## The density of states near the Fermi level and work function of films with (001) faces

Calculations with WC in GPAW give the density of states near the Fermi level and work function of the 12 films with (001) faces collected in the table. All structures had first been relaxed with r2SCAN, and the calculations were then done on them.

```
crystal       crystal structure    film  DOS within 0.2 eV of the Fermi level (states/eV per atom)  work function (eV)
Ti2Cu(001)               I4/mmm  21.2 Å                                                       1.19                4.02
TaAg(001)                P4/nmm  18.1 Å                                                       1.08                4.65
ZrSi(001)                  Pnma   5.3 Å                                                       1.03                3.97
Mo(001)                     bcc   9.4 Å                                                       1.02                3.93
PdF2(001)                rutile   8.7 Å                                                       0.81                5.43
AlMoB(001)                 Cmcm   6.2 Å                                                       0.69                4.46
VC(001)               rock salt  22.6 Å                                                       0.57                4.33
TiIrSi2(001)             P2_1/m  18.1 Å                                                       0.54                4.91
NiAs2(001)                 Pnnm   8.9 Å                                                       0.50                4.89
VO2(001)               P4_2/mnm   7.0 Å                                                       0.50                4.35
AuSnSb(001)               P2_13  10.0 Å                                                       0.35                4.37
ZrC(001)              rock salt  14.0 Å                                                       0.17                4.06
```

No crystal in the table exceeds PdF2(001) in work function, which reaches 5.43 eV there, and none falls below Mo(001), at 3.93 eV. The density of states near the Fermi level and the work function of these crystals do not appear to be related in any clear way.